### Crystals of the Cu3Au type: maximum zone-centre phonon frequency without LO shift and lattice parameter a

We calculated the maximum zone-centre phonon frequency without LO shift and lattice parameter a for 7 crystals of the Cu3Au type, using BEEF-vdW in VASP 6.6.1, and collected the results in the table that follows. The mean atomic mass column is different from the others, since it comes straight from the formula rather than from any calculation.

```
crystal	mean atomic mass (u)	max. phonon at Γ, no LO shift (cm⁻¹)	a (Å)
TiAl3	32.2	352.77	3.972
TiNi3	56.0	266.49	3.623
TiCu3	59.6	220.90	3.810
Ti3Sn	65.6	237.56	4.166
Pd3Pt	128.6	201.68	3.978
TiIr3	156.1	202.17	3.883
Au3Pt	196.5	141.28	4.151
```

If you sort by mean atomic mass, the maximum zone-centre phonon frequencies without LO shift tend to drop as you go, so a higher mean atomic mass mostly goes with a lower maximum zone-centre phonon frequency without LO shift. The tendency does not hold for every pair. Ti3Sn has the higher mean atomic mass (65.6 u against 59.6 u for TiCu3), yet its maximum zone-centre phonon frequency without LO shift of 237.56 cm⁻¹ is higher than that of TiCu3, at 220.90 cm⁻¹. TiAl3 comes out with the highest maximum zone-centre phonon frequency without LO shift in the table, 352.77 cm⁻¹, while Au3Pt has the lowest, 141.28 cm⁻¹.